Band gap and mean nearest-neighbour distance for a set of crystals that contain magnesium

Listed: band gap and mean nearest-neighbour distance of 10 crystals that contain magnesium, computed with HSE06 in the unnamed code.

| crystal | structure | band gap (eV) | mean nearest-neighbour distance (Å) |
|---|---|---|---|
| Mg2Ge3 | C2/m | 0.0 | 2.87 |
| Mg7Zn | P-6m2 | 0.0 | 3.08 |
| Sr2MgCd3Bi2Sb2 | Cm | 0.6 | 3.01 |
| MgZnSe2 | R3m | 2.7 | 2.50 |
| MgCdS2 | P-4m2 | 3.1 | 2.48 |
| MgS | rock salt | 3.8 | 2.60 |
| MgS | NiAs type | 4.5 | 2.60 |
| MgS | zinc blende | 4.5 | 2.45 |
| MgS | wurtzite | 4.5 | 2.45 |
| MgO | rock salt | 6.6 | 2.10 |

The mean band gap is 4.1 eV for the 5 crystals that contain sulfur and 2.0 eV for all others. Where the mean nearest-neighbour distance is larger, the band gap is usually smaller. Against this trend, the band gap of MgS (NiAs type) (4.5 eV) is larger than that of MgCdS2 (3.1 eV), even though the mean nearest-neighbour distance of MgS (NiAs type) (2.60 Å) is larger than that of MgCdS2 (2.48 Å).